Here is what I got for 7 point defects in crystals that contain tungsten. The table lists their maximum gap near the Fermi level, maximum shift of a host atom and defect formation energy, all calculated with PBE+D3(BJ) in the unnamed code.

| crystal | crystal structure | defect | max. gap near the Fermi level (eV) | max. shift of a host atom (Å) | defect formation energy (eV) |
|---|---|---|---|---|---|
| WSeS | Pm | Se vacancy (site 3 of 4), cell of 23 atoms | 0.62 | 0.1 | 3.0 |
| WMo3SeS7 | P3m1 | Mo-on-W antisite, cell of 48 atoms | 0.58 | 0.0 | -0.2 |
| WMoO4 | P-6m2 | O interstitial, cell of 25 atoms | 0.57 | 0.7 | 3.0 |
| W3MoS8 | Pmm2 | S vacancy (site 4 of 4), cell of 23 atoms | 0.43 | 0.1 | 3.5 |
| WMo3S8 | Pmm2 | S vacancy (site 1 of 4), cell of 23 atoms | 0.27 | 0.0 | 3.4 |
| WMoSe2S2 | P-6m2 | S vacancy, cell of 23 atoms | 0.27 | 0.0 | 3.7 |
| WS2 | R3m | S-on-W antisite, cell of 36 atoms | 0.27 | 0.1 | 7.2 |

I find almost equal maximum gap near the Fermi level values for the Mo-on-W antisite in WMo3SeS7 and the O interstitial in WMoO4, 0.58 eV and 0.57 eV, but a clear gap in the defect formation energy, -0.2 eV against 3.0 eV. I see a tendency for a larger maximum gap near the Fermi level to come with a lower defect formation energy, with a few entries that don't follow it. It doesn't hold for every pair. For the Se vacancy in WSeS I get a maximum gap near the Fermi level of 0.62 eV and a defect formation energy of 3.0 eV, for the Mo-on-W antisite in WMo3SeS7 a maximum gap near the Fermi level of 0.58 eV and a defect formation energy of -0.2 eV, so the Se vacancy in WSeS has the larger maximum gap near the Fermi level but its defect formation energy is higher.

These are neutral defects. Their energies are for atoms exchanged with the pure elements.